### Calculated distance to the site's neighbours, change in volume per atom and density of states near the Fermi level of point defects in crystals that contain tantalum

The 7 point defects in crystals that contain tantalum in the table were treated with PBEsol in VASP, and their distance to the site's neighbours, change in volume per atom and density of states near the Fermi level are given as calculated.

```
crystal,crystal structure,defect,mean distance to neighbours (Å),change in volume (%),DOS within 0.4 eV of the Fermi level (states/eV per atom)
Ti2Ta2VC5,R-3m,25% Pb,2.603,5.2,0.3
TiTaN2,P-6,11.1% Bi,2.353,1.8,0.3
TaCo4Mo,F-43m,"Ru-doped, cell of 24 atoms",2.387,1.6,1.6
Hf2Ta3C5,I4/mmm,4% O,2.388,0.3,0.3
Ta3W4Mo,Pmm2,8.33% Nb,2.858,0.0,0.8
TaTeF2,P4/mmm,"Sb-doped, cell of 32 atoms",2.694,-0.2,0.5
Ti2TaNbRu4,R-3m,"W-doped, cell of 32 atoms",2.696,-0.3,1.1
```

Crystals with a larger distance to the site's neighbours tend to have a smaller change in volume per atom. Ti2Ta2VC5 with 25% Pb is an exception: its distance to the site's neighbours is larger than that of Ru-doped TaCo4Mo (2.603 Å against 2.387 Å), yet its change in volume per atom is larger (5.2 % against 1.6 %). The distance to the site's neighbours ranges from 2.353 Å for TiTaN2 with 11.1% Bi to 2.858 Å for Ta3W4Mo with 8.33% Nb.